**Point defects in crystals that contain molybdenum, with maximum gap near the Fermi level, change in volume per atom, substitution energy and distance to the site's neighbours**

The table lists maximum gap near the Fermi level, change in volume per atom, substitution energy and distance to the site's neighbours for 8 point defects in crystals that contain molybdenum. All values were calculated with r2SCAN+D3(BJ) in the unnamed plane-wave code.

```
crystal   crystal structure                      defect  max. gap near the Fermi level (eV)  change in volume (%)  substitution energy (eV)  mean distance to neighbours (Å)
MoS2                    R3m   V-doped, cell of 36 atoms                                 0.8                 -1.27                      -0.1                            2.346
MoTe4Br                 P-1  Sb-doped, cell of 24 atoms                                 0.7                 -0.91                       0.9                            2.831
WMoSeS3                P3m1   V-doped, cell of 24 atoms                                 0.7                 -1.09                      -0.3                            2.362
WMoS4                 P-3m1  Br-doped, cell of 48 atoms                                 0.7                  0.44                       2.1                            2.643
WMoSe4                P-6m2  As-doped, cell of 24 atoms                                 0.6                 -0.79                       1.6                            2.516
MoSeS                 P-6m2   V-doped, cell of 24 atoms                                 0.5                 -1.07                      -0.1                            2.364
Mo2Te3Se               P3m1  Bi-doped, cell of 24 atoms                                 0.4                  1.06                       1.9                            2.813
MoSe2              P6_3/mmc  Cu-doped, cell of 24 atoms                                 0.4                  0.81                       4.6                            2.523
```

A tendency is seen: as the maximum gap near the Fermi level rises, the change in volume per atom mostly falls. The trend is not followed by Br-doped WMoS4 and V-doped MoSeS. The maximum gap near the Fermi level of Br-doped WMoS4 is larger (0.7 eV, against 0.5 eV for V-doped MoSeS), while the change in volume per atom of Br-doped WMoS4, at 0.44 %, is larger than the -1.07 % of V-doped MoSeS. The mean maximum gap near the Fermi level is 0.5 eV for the 5 crystals that contain selenium and 0.7 eV for all others.